Volumes per atom in crystals of four elements

Listed below are 11 crystals of four elements with their volumes per atom, as computed with PET-MAD-S 1.6 in UPET. Values of the mean atomic mass were not calculated but follow from the composition stated in the formula.

| crystal | volume per atom (Å³) | mean atomic mass (u) |
|---|---|---|
| Li2SnPbI6 (P4/mmm) | 48.77 | 110 |
| GaInBiSb (R3m) | 33.65 | 129 |
| AlBSbAs (Pm) | 20.78 | 59 |
| Ta2Si3Ge3C2 (R3m) | 16.59 | 69 |
| ScVGaAs (Pmn2_1) | 16.41 | 60 |
| Ba2ZrSi2O8 (P4bm) | 15.32 | 42 |
| Ba4Zr3TiO12 (P4/mmm) | 14.34 | 53 |
| La2CdSnO6 (P2_1/c) | 14.20 | 60 |
| Al3Ga3P2N4 (Cm) | 13.47 | 34 |
| YAlGaN3 (P2_1) | 12.81 | 38 |
| TaNb2V3N6 (P31m) | 11.79 | 50 |

Crystals with a higher mean atomic mass generally have a larger volume per atom as well. La2CdSnO6 and Ba2ZrSi2O8 are one exception. La2CdSnO6 has the higher mean atomic mass of the two, 60 u compared with 42 u, while its volume per atom, 14.20 Å³, is smaller than that of Ba2ZrSi2O8, 15.32 Å³.